The layer spacing, energy above the bulk and mean nearest-neighbour distance shown here for 9 sheets that contain indium were obtained by calculation, with PET-MAD-S 1.6+D3(BJ) as the method and UPET 0.3.1 as the program.

```
crystal	layer spacing (Å)	energy above the bulk (J/m²)	mean nearest-neighbour distance (Å)
InBiSe3	9.4628	0.392	2.7867
InTe	8.8314	0.293	2.8148
GaInS2	7.8497	0.313	2.4330
GaInO2	6.4818	0.615	2.0205
ScInSe3	9.7214	0.439	2.5842
In2Sb2Te3Se3	9.6927	0.379	2.8071
Ga3In3Te2Se4	8.3636	0.287	2.5513
In4TeSeS2	8.5276	0.293	2.5854
In3Se2S	8.3385	0.313	2.5845
```

On the whole, crystals with a larger layer spacing also have a larger mean nearest-neighbour distance, though the pattern is not without exceptions. ScInSe3 does not fit this tendency: its layer spacing is larger than that of InTe (9.7214 Å against 8.8314 Å), yet its mean nearest-neighbour distance is smaller (2.5842 Å against 2.8148 Å). The mean nearest-neighbour distance spans from 2.0205 Å for GaInO2 up to 2.8148 Å for InTe.